### A table of bulk modulus and Poisson's ratio for crystals that contain aluminium

Using UPET with PET-OMat-S, we calculated the bulk modulus and Poisson's ratio of 14 crystals that contain aluminium. The results are tabulated here.

```
crystal    structure  bulk modulus (GPa)  Poisson's ratio
Ce2AlFeO6     P4/mmm               109.5           0.1762
Sc2AlN3       I4/mmm               197.9           0.1924
ThAl8Ni4      I4/mmm               120.8           0.2311
Al6PN5          P3m1               153.4           0.2538
Al5BiSb4         R3m                46.2           0.2556
ZnAlPS           R3m                73.9           0.2650
Al4InSb5         R3m                45.1           0.2661
Ta6AlNi         Pm-3               173.6           0.2982
Sc2AlGaO6         R3               188.7           0.3014
ThAl            Cmcm                68.9           0.3303
TaAl2Ag       I4/mmm               121.8           0.3387
AlNiAg          I4mm               121.2           0.3443
Al2SbAs       P4/mmm                59.7           0.3566
Al4NiAg3          R3               101.9           0.4452
```

The tabulated values show no consistent link between Poisson's ratio and bulk modulus.

As with any such calculation, the results leave open whether all of these crystals can be made. Several exist only on paper.